This table lists mean nearest-neighbour distance and density of states near the Fermi level for 11 single layers that contain chlorine, all calculated with PBE+D3(BJ) in VASP 6.6.1.

| crystal | mean nearest-neighbour distance (Å) | DOS within 0.2 eV of the Fermi level (states/eV per atom) |
|---|---|---|
| VCl3 | 2.371 | 0.98 |
| ZrTiP2Cl2 | 2.499 | 0.14 |
| AuBiAsCl | 2.748 | 0.60 |
| Ti2Br3Cl3 | 2.448 | 0.75 |
| Ni3P3TeCl3 | 2.248 | 0.56 |
| ScCuAsCl | 2.473 | 0.99 |
| TaAsCl | 2.594 | 0.48 |
| YZrCl2 | 2.692 | 0.92 |
| Sc4CCl4O | 2.386 | 0.31 |
| YCl | 2.766 | 1.58 |
| Nb3Cl8 | 2.476 | 0.48 |

The highest density of states near the Fermi level in the table belongs to YCl, at 1.58 states/eV per atom, and the lowest to ZrTiP2Cl2, at 0.14 states/eV per atom. As far as this table goes, density of states near the Fermi level and mean nearest-neighbour distance look unrelated.